## Point defects in crystals that contain chlorine: maximum gap near the Fermi level, maximum atomic spin moment and distance to the site's neighbours

Here are maximum gap near the Fermi level, maximum atomic spin moment and distance to the site's neighbours for 6 point defects in crystals that contain chlorine. The calculations used PBEsol and were carried out in GPAW.

| crystal | crystal structure | defect | max. gap near the Fermi level (eV) | max. spin moment of an atom (μB) | mean distance to neighbours (Å) |
|---|---|---|---|---|---|
| BaCl2 | Pnma | 6.25% Te | 2.909 | 0.324 | 3.611 |
| PbCl2 | – | 4.17% Te, sheet | 2.314 | 0.272 | 3.096 |
| KCl | rock salt | 12.5% O | 3.831 | 0.526 | 2.970 |
| Ca2AsCl | P3m1 | Cu-doped, +1.5% biaxial strain in the (0001) plane, cell of 36 atoms | 1.569 | 0.152 | 2.736 |
| LiCl | rock salt | S-doped, cell of 54 atoms | 5.266 | 0.382 | 2.550 |
| Cs2LiInCl4 | P4mm | S-doped, cell of 32 atoms | 2.646 | 0.403 | 2.411 |

The maximum gap near the Fermi level ranges from 1.569 eV for Cu-doped Ca2AsCl to 5.266 eV for S-doped LiCl. Crystals with a larger maximum gap near the Fermi level mostly have a larger maximum atomic spin moment as well. BaCl2 with 6.25% Te and S-doped Cs2LiInCl4 run against this tendency. The maximum gap near the Fermi level of BaCl2 with 6.25% Te is larger, at 2.909 eV against 2.646 eV. Yet its maximum atomic spin moment is smaller, at 0.324 μB against 0.403 μB.